### Crystals of space group Pmm2 that contain molybdenum: mean nearest-neighbour distance and lattice parameter b

The table below lists the mean nearest-neighbour distance and lattice parameter b of 11 crystals of space group Pmm2 that contain molybdenum, all calculated at the EAM level with LAMMPS 22 Jul 2025.

| crystal | mean nearest-neighbour distance (Å) | b (Å) |
|---|---|---|
| ZrNi6Mo | 2.48 | 5.0845 |
| ZrCo6Mo | 2.52 | 5.1663 |
| ZrCu6Mo | 2.55 | 5.6796 |
| FeCo3Pt3Mo | 2.60 | 3.7675 |
| TaPt2Mo | 2.71 | 4.6967 |
| CuPtMo2 | 2.73 | 4.5751 |
| WMo | 2.74 | 4.4759 |
| PdPt3Mo2 | 2.75 | 4.0452 |
| TiMo | 2.75 | 4.5754 |
| ZrPd6Mo | 2.79 | 5.6507 |
| AgPtMo2 | 2.79 | 4.7431 |

The extremes of lattice parameter b are found in ZrCu6Mo (5.6796 Å) and FeCo3Pt3Mo (3.7675 Å). Knowing the lattice parameter b of a crystal in this set would tell one little about its mean nearest-neighbour distance.